Here we have 20 crystals of space group I4/mmm, and the table gives their density of states near the Fermi level and Fermi velocity as we calculate them with PBEsol in FLEUR. The geometry comes from another method: we relax each crystal structure with PBE before computing anything else. The mean atomic mass in the table doesn't come from the calculations. We get it straight from the formula.

\begin{tabular}{lrrr}
\hline
crystal & mean atomic mass (u) & DOS within 0.2 eV of the Fermi level (states/eV per atom) & mean Fermi velocity (×10⁵ m/s) \\
\hline
Al2Pt & 83.0 & 0.24 & 9.66 \\
ZnCu2 & 64.2 & 0.31 & 10.08 \\
LiCu3 & 49.4 & 0.31 & 8.73 \\
Al3Cu & 36.1 & 0.34 & 12.73 \\
ZnCd2 & 96.7 & 0.36 & 12.92 \\
TiGa3 & 64.3 & 0.38 & 5.38 \\
TaW2 & 182.9 & 0.39 & 7.71 \\
VSi2 & 35.7 & 0.41 & 4.97 \\
ScAg2 & 86.9 & 0.42 & 5.07 \\
Hf2Ag & 155.0 & 0.42 & 4.57 \\
MgIn3 & 92.2 & 0.44 & 12.16 \\
TaNi2 & 99.4 & 0.45 & 4.13 \\
Al2Co & 37.6 & 0.49 & 3.23 \\
Sn & 118.7 & 0.55 & 14.81 \\
TaAl2Ni & 73.4 & 0.73 & 3.18 \\
W2Ge & 146.8 & 0.84 & 3.98 \\
Cu2Ru & 76.1 & 0.85 & 4.10 \\
Ag3W & 126.9 & 0.98 & 2.18 \\
TiAl2Ni & 40.1 & 1.06 & 2.03 \\
PdIr2 & 163.6 & 1.32 & 3.87 \\
\hline
\end{tabular}

When the density of states near the Fermi level goes up, the Fermi velocity mostly goes down. Compare Sn with TiGa3. With 0.55 states/eV per atom against 0.38 states/eV per atom, Sn has the higher density of states near the Fermi level, yet its Fermi velocity of 14.81 ×10⁵ m/s comes out higher than the 5.38 ×10⁵ m/s we find for TiGa3. Another pair that doesn't fit is ZnCd2 and Al2Pt. If you put their numbers side by side, the density of states near the Fermi level is 0.36 states/eV per atom for ZnCd2 and 0.24 states/eV per atom for Al2Pt, so ZnCd2 has the higher density of states near the Fermi level. The Fermi velocity, though, is 12.92 ×10⁵ m/s for ZnCd2 and 9.66 ×10⁵ m/s for Al2Pt, which makes it higher for ZnCd2.